Below are the substitution energy, maximum gap near the Fermi level, distance to the site's neighbours and change in volume per atom of 13 point defects in crystals that contain silicon. All values come from PBEsol calculations run in VASP 6.6.1.

```
crystal,crystal structure,defect,substitution energy (eV),max. gap near the Fermi level (eV),mean distance to neighbours (Å),change in volume (%)
MgSiAs2,I-42d,"S-doped, cell of 32 atoms",0.0,0.98,2.4621,-0.6
Cu2HgSiS4,Pmn2_1,"Ga-doped, cell of 32 atoms",0.0,0.39,2.4461,-0.5
Si3Ge2,Cm,"P-doped, cell of 30 atoms",0.3,0.49,2.3646,-0.7
HfSiSn2O8,Cmm2,"Ge-doped, cell of 48 atoms",0.4,1.99,1.9496,-1.4
Si7Ge,Pmm2,"Ga-doped, cell of 32 atoms",0.5,0.31,2.3811,0.0
Ge2SiN4,Cc,"Ga-doped, cell of 28 atoms",0.8,2.51,1.8893,0.8
CdCu2SiSe4,I-4,"In-doped, cell of 32 atoms",1.0,0.22,2.6619,1.1
Si5SnC6,Pm,"Al-doped, cell of 24 atoms",1.5,0.97,1.9970,1.2
SiC,Cm,"B-doped, cell of 32 atoms",1.7,1.49,1.7226,-2.3
SiGeO4,I4_1md,"In-doped, cell of 36 atoms",3.6,2.87,2.0490,3.5
SiO2,P4_12_12,"Ge-doped, cell of 24 atoms",3.7,5.07,1.7367,-0.6
Si2SnO6,C2,"Cl-doped, cell of 36 atoms",4.5,2.53,2.2486,2.3
Ti3Si3N8,P-6,"Sb-doped, cell of 28 atoms",5.8,1.80,2.0192,2.0
```

- Across the table, Ge-doped SiO2 is at the top end of the maximum gap near the Fermi level range with 5.07 eV, and In-doped CdCu2SiSe4 is at the bottom end with 0.22 eV.
- Crystals with a larger distance to the site's neighbours tend to have a smaller maximum gap near the Fermi level, though not without exception.
- One exception is In-doped SiGeO4 compared with B-doped SiC. Its distance to the site's neighbours of 2.0490 Å exceeds the 1.7226 Å of B-doped SiC, while its maximum gap near the Fermi level of 2.87 eV is larger than the 1.49 eV of B-doped SiC.
- For B-doped SiC and Ge-doped SiO2, the distance to the site's neighbours hardly differs (1.7226 Å against 1.7367 Å), whereas the maximum gap near the Fermi level differs markedly (1.49 eV against 5.07 eV).

The defects are neutral, and their energies are for atoms exchanged with the pure elements.